# Results for sheets that contain vanadium: mean nearest-neighbour distance and density of states near the Fermi level

rev-vdW-DF2 calculations in VASP 6.6.1 gave the mean nearest-neighbour distance and density of states near the Fermi level listed here for 17 sheets that contain vanadium.

```
crystal           form  mean nearest-neighbour distance (Å)  DOS within 0.2 eV of the Fermi level (states/eV per atom)
VClO          2 layers                                 2.08                                                      0.785
VCl3          2 layers                                 2.37                                                      0.974
VWMoS6    single layer                                 2.38                                                      0.448
VMoS4         2 layers                                 2.36                                                      0.552
VInGeC        2 layers                                 2.32                                                      0.413
VFe2Se4   single layer                                 2.46                                                      0.649
VFeBr6    single layer                                 2.51                                                      1.552
HfVTe2S2      2 layers                                 2.55                                                      0.629
VSnSe2S2      2 layers                                 2.45                                                      0.453
VSnSe4        2 layers                                 2.52                                                      0.443
VGe2As    single layer                                 2.49                                                      0.411
HfVSe4        2 layers                                 2.56                                                      0.469
VS2           4 layers                                 2.35                                                      0.515
HfVTe4        2 layers                                 2.77                                                      0.533
VWS4      single layer                                 2.37                                                      0.531
VTe2      single layer                                 2.71                                                      0.644
VMoTe4        2 layers                                 2.69                                                      0.665
```

Across these crystals, the density of states near the Fermi level showed no clear dependence on the mean nearest-neighbour distance. VFeBr6 and VSnSe4 had nearly the same mean nearest-neighbour distance (2.51 Å and 2.52 Å) but clearly different density of states near the Fermi level: 1.552 states/eV per atom against 0.443 states/eV per atom. The largest mean nearest-neighbour distance was found for HfVTe4, at 2.77 Å. The smallest mean nearest-neighbour distance was that of VClO, at 2.08 Å.